For 15 films with (110) faces, density of states near the Fermi level and net spin moment per atom were computed at the PBE level with the unnamed plane-wave code, as listed below.

| crystal | crystal structure | film | DOS within 0.2 eV of the Fermi level (states/eV per atom) | net moment per atom (μB) |
|---|---|---|---|---|
| CoCu3(110) | Fm-3m | 4.1 Å | 1.0 | 0.426 |
| CuAuPtRu(110) | Pmm2 | 9.0 Å | 1.1 | 0.091 |
| Fe3CoNi2(110) | Pmmm | 4.1 Å | 0.9 | 1.950 |
| Ti2AlPt(110) | – | 8 Å, Pt at the surface | 1.1 | 0.255 |
| TiFeB2(110) | Pmn2_1 | 8.0 Å | 0.7 | 0.180 |
| Ti2MnCo(110) | P4/mmm | 4.2 Å | 1.2 | 0.375 |
| FeHgPt2(110) | P4/mmm | 4.1 Å | 0.7 | 0.990 |
| ZrHfCrN3(110) | I4mm | 9.0 Å | 0.2 | 0.485 |
| Co2Cu(110) | – | 8 Å, Cu at the surface | 1.0 | 1.081 |
| Al5CoNi4(110) | P4/m | 9.1 Å | 0.6 | 0.010 |
| NiMoSi(110) | – | 10 Å, Mo at the surface | 1.1 | 0.314 |
| SrEuO2(110) | P4/mmm | 10.3 Å | 0.6 | 1.738 |
| FeCo(110) | CsCl type | 12.1 Å | 0.6 | 2.252 |
| Co2PdPt(110) | Pmmm | 8.7 Å | 1.3 | 1.163 |
| FeNi(110) | P4/mmm | 3.5 Å | 1.0 | 1.821 |

Density of states near the Fermi level and net spin moment per atom look unrelated across these entries. For the remaining entries the mean net spin moment per atom is 0.594 μB, against 1.439 μB for the 5 that contain iron. The net spin moment per atom ranges from 0.010 μB for Al5CoNi4(110) to 2.252 μB for FeCo(110).